The table below lists the minimum direct gap, ionisation energy, electron affinity and mean nearest-neighbour distance of 11 films that contain germanium, calculated with r2SCAN in VASP 6.6.1.

| crystal | crystal structure | film | minimum direct gap (eV) | ionisation energy (eV) | electron affinity (eV) | mean nearest-neighbour distance (Å) |
|---|---|---|---|---|---|---|
| HfGeO4(10-10) | P6_3mc | 5.2 Å | 1.58 | 5.9 | 4.297 | 1.7667 |
| SiGeO4(100) | Cmmm | 15.2 Å | 3.56 | 8.3 | 4.791 | 1.7775 |
| Ge2SnN4(010) | P2_1/m | 6.4 Å | 0.94 | 6.2 | 5.270 | 1.8195 |
| MgGeO3(001) | Pnma | 5.0 Å | 2.98 | 6.5 | 3.617 | 1.8604 |
| CdCu2GeSe4(100) | I-42m | 11.5 Å | 0.94 | 5.8 | 4.892 | 2.3751 |
| Li2GePbS4(100) | I-42m | 16.2 Å | 2.38 | 6.5 | 4.221 | 2.3720 |
| GeSn2N4(010) | P2_1/m | 6.6 Å | 0.72 | 6.1 | 5.373 | 1.8835 |
| GeSnTe2(010) | Cm | 10.7 Å | 0.80 | 4.9 | 4.098 | 2.7959 |
| Mg2Ge(111) | antifluorite | 7.3 Å | 1.22 | 3.4 | 2.409 | 2.7139 |
| GeSnTeSe(11-20) | R3m | 10.5 Å | 0.87 | 4.8 | 4.103 | 2.6769 |
| GePb3C2(11-20) | P3m1 | 5.9 Å | 0.59 | 4.2 | 3.706 | 2.1793 |

The largest minimum direct gap here is that of SiGeO4(100), 3.56 eV, and the smallest is found for GePb3C2(11-20), 0.59 eV. As the ionisation energy becomes higher, the minimum direct gap mostly becomes larger too, with some exceptions. GeSn2N4(010) and Mg2Ge(111) go against this tendency. The ionisation energy is higher for GeSn2N4(010) (6.1 eV) than for Mg2Ge(111) (3.4 eV), whereas the minimum direct gap of GeSn2N4(010), 0.72 eV, is smaller than that of Mg2Ge(111), 1.22 eV. For the 3 crystals that contain oxygen, the mean minimum direct gap comes to 2.71 eV. For all other crystals it is 1.06 eV.